# Point defects in crystals that contain zirconium, calculated maximum shift of a host atom and defect formation energy

This table holds calculated maximum shift of a host atom and defect formation energy for 13 point defects in crystals that contain zirconium. The method was MACE-MPA-0+D3(BJ), and the program was MACE 0.3.16.

```
crystal,crystal structure,defect,max. shift of a host atom (Å),defect formation energy (eV)
Zr3Hf3N8,Imm2,"Hf interstitial, cell of 29 atoms",1.47,-1.0
ZrTe5,Cmcm,"Zr interstitial, cell of 37 atoms",0.47,2.5
ZrHfS4,P-3m1,"Hf interstitial, cell of 25 atoms",0.26,-2.5
ZrHfPb2O6,R3m,"O vacancy (3-fold site), cell of 29 atoms",0.62,5.0
ZrTi2Pb3O9,Pmm2,"O vacancy (site 6 of 6), cell of 29 atoms",0.23,5.1
ZrTi3O8,Cmmm,"Zr-on-Ti antisite (site 2 of 2), cell of 24 atoms",0.14,-0.7
ZrHf2SnO8,Pmmm,"O vacancy (next to 2 Hf and 1 Zr), cell of 23 atoms",0.08,6.0
Ba2ZrSnO6,Fm-3m,"O vacancy, cell of 39 atoms",0.26,4.9
ZrHfO4,P2_1,"Hf-on-Zr antisite, cell of 24 atoms",0.03,-0.6
ZrSO,P4/nmm,"O vacancy, cell of 23 atoms",0.07,5.2
ZrCoBi,half-Heusler,"Zr-on-Co antisite, cell of 24 atoms",0.22,5.8
ZrHf2TiO8,C2/m,"Hf vacancy, cell of 35 atoms",1.20,15.3
Sr2ZrTiO6,I4/m,"Zr vacancy, cell of 39 atoms",0.64,15.1
```

Of all entries, the Hf vacancy in ZrHf2TiO8 shows the highest defect formation energy, 15.3 eV. At the other end is the Hf interstitial in ZrHfS4, with -2.5 eV. In this set, the defect formation energy does not follow the maximum shift of a host atom. Mean defect formation energy: 8.7 eV for the 4 crystals that contain titanium, 2.8 eV for the others. The defects carry no charge. Atoms added or removed are exchanged with the pure elements.